**Crystals of space group R3m that contain selenium: calculated band gaps**

Listed below are 16 crystals of space group R3m that contain selenium together with their band gaps. These values were obtained from LDA calculations in FLEUR MaX-R8.1. Prior to these calculations, all structures were relaxed with r2SCAN+D3(BJ). The mean atomic mass is included for reference. It is determined by the formula, not by the calculations.

<table>
<tr><th>crystal</th><th>mean atomic mass (u)</th><th>band gap (eV)</th></tr>
<tr><td>SnSe2</td><td>92</td><td>0.00</td></tr>
<tr><td>GaTlTeSe</td><td>120</td><td>0.00</td></tr>
<tr><td>ReSeS</td><td>99</td><td>0.00</td></tr>
<tr><td>NaGaTeSe</td><td>75</td><td>0.00</td></tr>
<tr><td>Sb2TeSe2</td><td>106</td><td>0.43</td></tr>
<tr><td>Sb2TeSeS</td><td>96</td><td>0.65</td></tr>
<tr><td>TiSe2</td><td>69</td><td>0.00</td></tr>
<tr><td>InSe</td><td>97</td><td>0.18</td></tr>
<tr><td>In2SeS</td><td>85</td><td>0.45</td></tr>
<tr><td>HgPbSe2</td><td>141</td><td>0.64</td></tr>
<tr><td>MoSeS</td><td>69</td><td>0.76</td></tr>
<tr><td>GaInSe2</td><td>86</td><td>0.25</td></tr>
<tr><td>WSeS</td><td>98</td><td>0.90</td></tr>
<tr><td>Ga2TeSe</td><td>87</td><td>0.39</td></tr>
<tr><td>InSbSe3</td><td>95</td><td>0.42</td></tr>
<tr><td>TaSe2</td><td>113</td><td>0.00</td></tr>
</table>

A close match in mean atomic mass does not imply a close match in band gap. The mean atomic mass of ReSeS is 99 u and that of WSeS is 98 u, while the corresponding band gaps are 0.00 eV and 0.90 eV. The values of band gap do not follow those of mean atomic mass in any recognizable pattern here. Separating the 5 crystals that contain sulfur from the rest gives mean band gaps of 0.55 eV and 0.21 eV, respectively.

Calculated with LDA, band gaps usually come out smaller than in measurement.